# Computed work function and density of states near the Fermi level for films with (11-20) faces

This table collects calculated work function and density of states near the Fermi level for 14 films with (11-20) faces, obtained with r2SCAN+rVV10 in VASP. Before these calculations, the structures were relaxed with r2SCAN.

```
crystal,crystal structure,film,work function (eV),DOS within 0.2 eV of the Fermi level (states/eV per atom)
PtRu(11-20),WC type,5.5 Å,5.02,1.60
HfBe2(11-20),P6/mmm,3.8 Å,4.29,1.01
Y2C(11-20),R-3m,5.3 Å,3.05,0.93
MoB2(11-20),P6/mmm,4.5 Å,5.27,0.56
TaN(11-20),WC type,7.3 Å,4.64,0.50
ZnCuTe2(11-20),P3m1,8.3 Å,5.45,0.47
ScAuSi(11-20),P-6m2,6.3 Å,4.47,0.46
HfB2(11-20),P6/mmm,9.4 Å,4.38,0.44
MoSiC2(11-20),P3m1,4.6 Å,4.66,0.44
Al3Ir(11-20),R-3m,8.6 Å,4.37,0.43
LiMoC2(11-20),R-3m,9.2 Å,4.65,0.38
MoP(11-20),WC type,4.8 Å,4.87,0.35
PdTeSe(11-20),P3m1,9.8 Å,4.72,0.25
Si3C(11-20),P3m1,10.1 Å,4.69,0.11
```

The highest density of states near the Fermi level in the table belongs to PtRu(11-20), at 1.60 states/eV per atom, and the lowest to Si3C(11-20), at 0.11 states/eV per atom. The table shows no clear relation between the density of states near the Fermi level and the work function.